The table below lists the electron affinity, ionisation energy and minimum direct gap of 6 films with (001) faces, which we calculate with LDA in VASP. We relax the crystal structures with HSE06 before these calculations.

\begin{tabular}{lrrrrr}
\hline
crystal & crystal structure & film & electron affinity (eV) & ionisation energy (eV) & minimum direct gap (eV) \\
\hline
Ca2PN3(001) & Cmce & 16.8 Å & 1.919 & 4.45 & 2.536 \\
Sr5TeSe4(001) & I4/m & 12.6 Å & 2.763 & 4.77 & 2.005 \\
TlCl(001) & rock salt & 12.7 Å & 2.997 & 5.83 & 2.832 \\
GeN2(001) & Pa-3 & 11.7 Å & 4.024 & 5.33 & 1.848 \\
Bi2SO2(001) & Pnnm & 9.5 Å & 4.541 & 4.98 & 0.437 \\
RhSbS(001) & P2\_13 & 6.0 Å & 4.766 & 5.08 & 0.311 \\
\hline
\end{tabular}

As a rule, where the minimum direct gap is larger, the electron affinity is smaller. The tendency does not hold for TlCl(001) and Ca2PN3(001). With 2.832 eV against 2.536 eV, TlCl(001) has the larger minimum direct gap, yet its electron affinity (2.997 eV) is larger than that of Ca2PN3(001) (1.919 eV). The table places TlCl(001) at one end of the minimum direct gap range, with 2.832 eV, and RhSbS(001) at the other, with 0.311 eV.